Elastic constant C44, maximum zone-centre phonon frequency without LO shift and elastic constant C33 of crystals that contain antimony

This table covers 9 crystals that contain antimony. Its columns give the elastic constant C44, maximum zone-centre phonon frequency without LO shift and elastic constant C33. The numbers come from GFN1-xTB calculations run in tblite.

| crystal | C44 (GPa) | max. phonon at Γ, no LO shift (cm⁻¹) | C33 (GPa) |
|---|---|---|---|
| B4SbAs2P (R3m) | 100 | 763.32 | 336 |
| B5SbAs2P2 (I-4m2) | 135 | 754.58 | 275 |
| AlGa3SbAs3 (P3m1) | 19 | 370.12 | 123 |
| Al2Ga5SbAs6 (R3m) | 22 | 380.52 | 110 |
| AlGa4SbAs4 (R3m) | 23 | 323.41 | 107 |
| In5SbP4 (I-4) | 27 | 345.47 | 83 |
| Ga5SbAs4 (I-4m2) | 33 | 240.64 | 82 |
| AlGa4SbAs4 (I-4m2) | 33 | 325.72 | 80 |
| Ga5SbAs6 (P31m) | 19 | 239.95 | 72 |

The maximum zone-centre phonon frequency without LO shift and the elastic constant C33 tend to move together. Where the maximum zone-centre phonon frequency without LO shift is higher, the elastic constant C33 is usually higher too. A few crystals may not follow this. The trend has exceptions, and Al2Ga5SbAs6 and AlGa3SbAs3 are one example. Al2Ga5SbAs6 has a higher maximum zone-centre phonon frequency without LO shift than AlGa3SbAs3 (380.52 cm⁻¹ versus 370.12 cm⁻¹). Still, the elastic constant C33 of Al2Ga5SbAs6 is lower (110 GPa versus 123 GPa). The table contains 6 crystals that contain gallium. For these, the mean maximum zone-centre phonon frequency without LO shift comes to 313.39 cm⁻¹. For all others it comes to 621.12 cm⁻¹.

Keep one limit in mind. These calculations do not show whether all of these crystals can be made. Some are known only on paper.